### A survey of films that contain nickel by calculated mean nearest-neighbour distance and surface energy

Calculations with PBEsol in Quantum ESPRESSO supply the mean nearest-neighbour distance and surface energy of the 9 films that contain nickel gathered in the following table.

| crystal | crystal structure | film | mean nearest-neighbour distance (Å) | surface energy (J/m²) |
|---|---|---|---|---|
| TaNiB2(001) | Pnma | 8.1 Å | 1.98 | 3.336 |
| CoNiSi4(100) | Pmmn | 7.5 Å | 2.30 | 1.775 |
| TiNiSi(110) | half-Heusler | 9.8 Å | 2.33 | 2.623 |
| CaNi2Si(10-10) | P6_3/mmc | 10.3 Å | 2.43 | 1.845 |
| FeNi(110) | P4/mmm | 8.7 Å | 2.44 | 2.785 |
| SrNiCuAs2(100) | I-4m2 | 6.2 Å | 2.49 | 1.040 |
| Zr2HfAl3Ni3(010) | Amm2 | 11.8 Å | 2.52 | 2.328 |
| YNi(001) | Pnma | 8.1 Å | 2.57 | 1.461 |
| NiW3(111) | Cu3Au type | 8.9 Å | 2.68 | 3.133 |

Between SrNiCuAs2(100) and TaNiB2(001) lies the full spread in surface energy, from 1.040 J/m² to 3.336 J/m². Judging from this table, the mean nearest-neighbour distance says little about the surface energy. CaNi2Si(10-10) and FeNi(110) have nearly the same mean nearest-neighbour distance (2.43 Å and 2.44 Å) but clearly different surface energies (1.845 J/m² and 2.785 J/m²).